Logged here are 9 crystals of space group Cmmm with their formation energy and mean nearest-neighbour distance, computed at the r2SCAN level using GPAW.

| crystal | formation energy (eV/atom) | mean nearest-neighbour distance (Å) |
|---|---|---|
| Al4CuRu | -0.391 | 2.58 |
| MgZnO2 | -2.214 | 1.95 |
| ZrTiSi2 | -0.511 | 2.64 |
| ZrTa2NbN4 | -1.248 | 2.21 |
| TiMo | -0.072 | 2.66 |
| Cu2SnSb | 0.343 | 2.93 |
| WSi | 0.255 | 2.54 |
| Ti2CN | -1.515 | 2.13 |
| InFe5 | 0.096 | 2.52 |

There is a general tendency in the table for a higher formation energy to go with a larger mean nearest-neighbour distance, although it does not hold for every pair. It does not hold for InFe5 against ZrTiSi2: formation energy 0.096 eV/atom against -0.511 eV/atom, but mean nearest-neighbour distance 2.52 Å against 2.64 Å, so the mean nearest-neighbour distance of InFe5 is smaller.

Another pair that goes against the trend is WSi and TiMo. The formation energy of WSi is higher (0.255 eV/atom vs -0.072 eV/atom), but its mean nearest-neighbour distance of 2.54 Å is smaller than the 2.66 Å of TiMo. Mean nearest-neighbour distance runs from 1.95 Å for MgZnO2 up to 2.93 Å for Cu2SnSb.